For 9 films that contain cobalt, the table reports mean nearest-neighbour distance and surface energy. All entries come from PET-OMat-S calculations run in UPET.

| crystal | crystal structure | film | mean nearest-neighbour distance (Å) | surface energy (J/m²) |
|---|---|---|---|---|
| CoSb2(001) | P2_1/c | 11.7 Å | 2.4962 | 0.7 |
| CoCu2Ag(110) | P4/mmm | 5.7 Å | 2.5119 | 1.4 |
| Co2PtSi6(001) | Immm | 11.5 Å | 2.3146 | 1.6 |
| Al3CoNi2(100) | Cmmm | 4.0 Å | 2.4716 | 1.7 |
| CoPt(10-10) | R-3m | 3.8 Å | 2.4698 | 1.9 |
| CoNi6(100) | C2/m | 5.0 Å | 2.4123 | 2.3 |
| Fe3Co2(010) | Fmmm | 7.9 Å | 2.4223 | 2.4 |
| Co2B(101) | I4/mcm | 8.1 Å | 2.0535 | 2.7 |
| CoWSi(100) | Pnma | 6.0 Å | 2.3563 | 3.1 |

CoWSi(100) has the highest surface energy in the table, at 3.1 J/m², and CoSb2(001) the lowest, at 0.7 J/m². Across the table, surface energy mostly falls as mean nearest-neighbour distance increases, so a larger mean nearest-neighbour distance tends to mean a lower surface energy. For Fe3Co2(010) (mean nearest-neighbour distance 2.4223 Å, surface energy 2.4 J/m²) and Co2PtSi6(001) (mean nearest-neighbour distance 2.3146 Å, surface energy 1.6 J/m²), the tendency fails: the larger mean nearest-neighbour distance belongs to Fe3Co2(010), yet its surface energy is higher.